### Minimum direct gap, formation energy, density and volume per atom of crystals of four elements

This section reports calculated values of the minimum direct gap, formation energy, density and volume per atom for 8 crystals of four elements. All calculations were carried out in VASP 6.6.1 at the optB86b-vdW level.

```
crystal	minimum direct gap (eV)	formation energy (eV/atom)	density (g/cm³)	volume per atom (Å³)
GaIn2AsP2 (P3m1)	0.2	-0.2364	4.8	25.05
Ga4Te2SeS (P3m1)	0.3	-0.4408	5.0	26.71
Ga4TeSeS2 (P3m1)	0.3	-0.5499	4.6	24.53
WMoSe2S2 (P-6m2)	0.6	-0.7934	7.2	19.17
CdSiAsP (I2_12_12_1)	1.1	-0.1290	4.5	22.81
MgPb5Te3Se3 (P3m1)	1.1	-0.3715	6.0	38.69
YScIn2N4 (Pmm2)	1.5	-0.9395	6.8	12.88
Zr2SiGeO8 (Cmm2)	2.5	-2.8726	5.3	10.79
```

As a rule, though not without exceptions, a higher formation energy is accompanied by a larger volume per atom. The trend does not hold for all pairs. The formation energy of CdSiAsP is higher than that of Ga4Te2SeS (-0.1290 eV/atom against -0.4408 eV/atom), but its volume per atom is smaller (22.81 Å³ against 26.71 Å³).